# Results for crystals of space group P4/mmm that contain oxygen: minimum direct gaps

Using the unnamed code with r2SCAN, we computed minimum direct gaps for 15 crystals of space group P4/mmm that contain oxygen. The values follow. Mean atomic masses come directly from the formulas, not from the calculations.

<table>
<tr><th>crystal</th><th>mean atomic mass (u)</th><th>minimum direct gap (eV)</th></tr>
<tr><td>NaCa2V3O10</td><td>26.00</td><td>0.94</td></tr>
<tr><td>SrTiAl2O6</td><td>28.54</td><td>1.02</td></tr>
<tr><td>Cd2SO</td><td>68.22</td><td>1.56</td></tr>
<tr><td>Ba2InSbO6</td><td>60.72</td><td>1.74</td></tr>
<tr><td>SrGe2PbO6</td><td>53.61</td><td>1.75</td></tr>
<tr><td>CaCdO2</td><td>46.12</td><td>1.86</td></tr>
<tr><td>BaSrTi2O6</td><td>41.67</td><td>2.28</td></tr>
<tr><td>SrTi2PbO6</td><td>48.65</td><td>2.43</td></tr>
<tr><td>Mg2ScTaO6</td><td>37.05</td><td>2.48</td></tr>
<tr><td>NaMg2Ta3O10</td><td>48.40</td><td>2.69</td></tr>
<tr><td>LiTi2BiO6</td><td>40.76</td><td>2.80</td></tr>
<tr><td>ZrHfPb2O6</td><td>78.01</td><td>2.89</td></tr>
<tr><td>NaSr2Ta3O10</td><td>56.32</td><td>2.92</td></tr>
<tr><td>Ca2TiSnO6</td><td>34.27</td><td>2.92</td></tr>
<tr><td>NaCa2Ta3O10</td><td>50.37</td><td>3.07</td></tr>
</table>

No clear link between the mean atomic mass and the minimum direct gap appears here. Going down the group, the minimum direct gap changes direction: NaMg2Ta3O10 2.69 eV, NaCa2Ta3O10 3.07 eV, NaSr2Ta3O10 2.92 eV. For the 4 entries that contain tantalum, the mean minimum direct gap comes to 2.79 eV, compared with 2.02 eV for the rest. Such calculations do not establish that each crystal can be made, and some of them exist only on paper.